The table lists the formation energy and density of 9 crystals of space group I4/mmm, calculated with PBEsol in VASP 6.6.1.

```
crystal      formation energy (eV/atom)  density (g/cm³)
Mg4CuO5                         -2.3520              4.3
Sr3Mn2Br2O5                     -2.3432              5.2
Ba3PdO4                         -2.1700              6.9
Li3IBr2                         -1.5567              3.9
K3Re2Br10O                      -1.0828              4.5
HfPb2Se4                        -0.6237              7.7
Ag2Sb2Te3Se                     -0.0497              7.4
InHg2                           -0.0253             11.8
Ni3Ru4                           0.1177             11.3
```

Formation energy: maximum 0.1177 eV/atom (Ni3Ru4), minimum -2.3520 eV/atom (Mg4CuO5). The density tends to be higher where the formation energy is higher. Li3IBr2 and Sr3Mn2Br2O5 go against this. Li3IBr2 has the higher formation energy (-1.5567 eV/atom against -2.3432 eV/atom), yet its density is lower: 3.9 g/cm³ against 5.2 g/cm³. A further counterexample is K3Re2Br10O compared with Ba3PdO4. Its formation energy is higher (-1.0828 eV/atom against -2.1700 eV/atom), and its density is nevertheless lower (4.5 g/cm³ against 6.9 g/cm³). Average formation energy of the 4 crystals that contain oxygen: -1.9870 eV/atom. Of the others: -0.4275 eV/atom. The calculations say nothing about whether every one of these crystals can be made. Some have only been described on paper.